This table covers 7 crystals that contain germanium. It gives their effective electron mass, formation energy and band gap, calculated with LDA. The program was Quantum ESPRESSO. Mean atomic mass comes from the chemical formula alone, not from the calculations.

| crystal | electron mass (mₑ) | mean atomic mass (u) | formation energy (eV/atom) | band gap (eV) |
|---|---|---|---|---|
| Na4SiGeO6 (Cm) | 0.45 | 24.1 | -2.33 | 3.459 |
| Li2SiGeO5 (Cc) | 0.57 | 21.6 | -2.54 | 4.254 |
| GeSn5N8 (Pm) | 0.13 | 55.6 | 0.00 | 0.425 |
| ZrGeO4 (P2_1) | 0.60 | 38.0 | -2.83 | 3.383 |
| Hf3GeSn4N8 (Pm) | 0.45 | 74.7 | -0.80 | 1.291 |
| Li4Si3GeO10 (P1) | 0.61 | 19.1 | -2.75 | 4.624 |
| TiGe3C4 (P3m1) | 0.46 | 39.2 | 0.31 | 1.024 |

- Li4Si3GeO10 has the largest effective electron mass in the table, 0.61 mₑ. GeSn5N8 has the smallest effective electron mass, 0.13 mₑ.
- The formation energy and the effective electron mass tend to move in opposite directions. A higher formation energy usually comes with a smaller effective electron mass.
- Compare TiGe3C4 and Na4SiGeO6. The formation energy of TiGe3C4 is higher: 0.31 eV/atom against -2.33 eV/atom. But its effective electron mass is larger: 0.46 mₑ against 0.45 mₑ.
- Of the crystals listed, 4 contain oxygen. Mean effective electron mass: 0.56 mₑ. Mean for the remainder: 0.35 mₑ.

Expect the LDA band gaps to be smaller than measured values.